Crystals of three elements, calculated densities of states near the Fermi level

This table covers 10 crystals of three elements. Listed are densities of states near the Fermi level, calculated at the r2SCAN level with VASP 6.6.1. Geometries come from an earlier relaxation with LDA. The mean atomic mass column is derived from the formula and was not calculated.

| crystal | DOS within 0.2 eV of the Fermi level (states/eV per atom) | mean atomic mass (u) |
|---|---|---|
| AuPdSn8 (C222) | 0.3 | 125.31 |
| CaCdPb (P-62m) | 0.1 | 119.90 |
| InCuAg (P3m1) | 0.2 | 95.41 |
| InCuPd (P3m1) | 0.3 | 94.93 |
| InNiCu (P3m1) | 0.4 | 79.02 |
| MnPdGe (P-62m) | 0.3 | 78.00 |
| SrAl2Ag2 (I4/mmm) | 0.5 | 71.46 |
| Al2CoRu (P2_1) | 0.6 | 53.49 |
| Na2MgCd (P6_3/mmc) | 0.5 | 45.67 |
| NbGeO4 (I-4m2) | 0.4 | 38.26 |

Mean atomic mass generally runs against density of states near the Fermi level: crystals whose density of states near the Fermi level is higher mostly have a lower mean atomic mass. AuPdSn8 and InCuAg do not fit this pattern. Density of states near the Fermi level is higher for AuPdSn8 (0.3 states/eV per atom against 0.2 states/eV per atom), while its mean atomic mass is higher (125.31 u against 95.41 u). Of all entries, Al2CoRu shows the highest density of states near the Fermi level and CaCdPb the lowest: 0.6 states/eV per atom against 0.1 states/eV per atom.